## The maximum atomic spin moment, surface energy and work function of films with (11-20) faces

For 15 films with (11-20) faces, the maximum atomic spin moment, surface energy and work function were computed with PBEsol in VASP 6.6.1, and the results appear in the table.

\begin{tabular}{lrrrrr}
\hline
crystal & crystal structure & film & max. spin moment of an atom (μB) & surface energy (J/m²) & work function (eV) \\
\hline
VC(11-20) & WC type & 5.6 Å & 0.1 & 2.808 & 3.723 \\
FeCo(11-20) & R-3m & 6.2 Å & 2.9 & 2.765 & 4.347 \\
FeCo2Ni4(11-20) & R-3m & 3.7 Å & 2.9 & 2.700 & 4.534 \\
FeNi(11-20) & R-3m & 6.2 Å & 2.9 & 2.630 & 4.359 \\
CoNiCu(11-20) & P3m1 & 6.2 Å & 1.8 & 2.460 & 4.553 \\
CoPt(11-20) & R-3m & 6.7 Å & 2.0 & 2.396 & 4.887 \\
NiCu(11-20) & WC type & 4.9 Å & 0.4 & 2.353 & 4.592 \\
CoNiPd(11-20) & P3m1 & 3.9 Å & 2.0 & 2.235 & 4.694 \\
Ni4PdPt2(11-20) & R3m & 6.6 Å & 0.9 & 2.215 & 4.870 \\
FePd(11-20) & R-3m & 6.7 Å & 3.0 & 2.032 & 4.486 \\
GdZnSi(11-20) & P-6m2 & 6.1 Å & 6.9 & 1.574 & 4.029 \\
CaMn2P2(11-20) & P-3m1 & 7.5 Å & 2.6 & 1.394 & 3.719 \\
CoAg(11-20) & R-3m & 6.7 Å & 1.8 & 1.388 & 4.416 \\
HoScSb2(11-20) & R-3m & 4.2 Å & 3.5 & 0.799 & 4.486 \\
Mn3Cd2Te5(11-20) & R3m & 9.0 Å & 4.3 & 0.323 & 4.561 \\
\hline
\end{tabular}

No clear link between the work function and the maximum atomic spin moment emerged from these values. The work function ranged from 3.719 eV for CaMn2P2(11-20) to 4.887 eV for CoPt(11-20).